# On the work function and surface energy of films that contain hafnium

Each of the 13 films that contain hafnium in the table has been treated with r2SCAN in VASP, and the work function and surface energy given there are the results of these calculations.

| crystal | crystal structure | film | work function (eV) | surface energy (J/m²) |
|---|---|---|---|---|
| HfP(11-20) | P6_3/mmc | 3.6 Å | 4.64 | 1.363 |
| HfTi2CN2(010) | Immm | 6.6 Å | 2.82 | 1.541 |
| Hf4BiAsP2(11-20) | P-6m2 | 5.6 Å | 4.07 | 1.595 |
| Zr2HfN3(010) | Immm | 6.8 Å | 2.01 | 1.595 |
| HfTaNbC3(010) | Imm2 | 9.0 Å | 3.38 | 1.614 |
| ZrHfO4(100) | Cmmm | 3.4 Å | 5.95 | 2.263 |
| HfRh3(111) | Cu3Au type | 11.2 Å | 4.53 | 2.310 |
| HfNi3(0001) | R-3m | 19.0 Å | 4.57 | 2.366 |
| HfTiNbN3(11-20) | P3m1 | 9.3 Å | 3.12 | 2.558 |
| Hf2Si(100) | I4/mcm | 6.5 Å | 2.89 | 2.793 |
| HfTiN(010) | Cmmm | 11.2 Å | 3.61 | 2.803 |
| HfTiN2(100) | C2/m | 4.6 Å | 3.99 | 3.025 |
| Hf2CN(11-20) | R-3m | 8.1 Å | 3.17 | 3.416 |

Within this set, Hf2CN(11-20) shows the highest surface energy and HfP(11-20) the lowest. No clear relation between surface energy and work function emerges from this table.